**Calculated substitution energy and distance to the site's neighbours of point defects in crystals that contain magnesium**

For 8 point defects in crystals that contain magnesium, the table gives the substitution energy and distance to the site's neighbours as calculated with SevenNet-l3i5 in SevenNet 0.13.0.

```
crystal     crystal structure                             defect  substitution energy (eV)  mean distance to neighbours (Å)
MgCu4Sn                 F-43m         Ga-doped, cell of 24 atoms                      0.08                           2.9217
Mg2Cd3Te5                 R3m         Hg-doped, cell of 30 atoms                      0.64                           2.8777
MgSnP2S6                    –  Hg-doped, sheet, cell of 30 atoms                      1.95                           2.5325
MgZn3O4                  P3m1         Cl-doped, cell of 32 atoms                      2.00                           2.4053
MgZn2Cd2S5                R3m          P-doped, cell of 40 atoms                      2.40                           2.4198
Mg2MnSe3                 Immm         Sb-doped, cell of 36 atoms                      2.40                           2.8042
MgZnGe2O6                  R3         Cd-doped, cell of 40 atoms                      3.90                           2.2764
MgSiN2                 Pna2_1         Ge-doped, cell of 32 atoms                      6.70                           2.2786
```

At the extremes of substitution energy stand Ge-doped MgSiN2 with 6.70 eV and Ga-doped MgCu4Sn with 0.08 eV. On the whole, the distance to the site's neighbours falls as the substitution energy rises, though not in every case. The tendency does not hold for Sb-doped Mg2MnSe3 and Cl-doped MgZn3O4: the substitution energy of Sb-doped Mg2MnSe3 is higher (2.40 eV against 2.00 eV), but its distance to the site's neighbours, 2.8042 Å, is larger than that of Cl-doped MgZn3O4, 2.4053 Å. Energies are for neutral defects whose atoms are exchanged with the pure elements.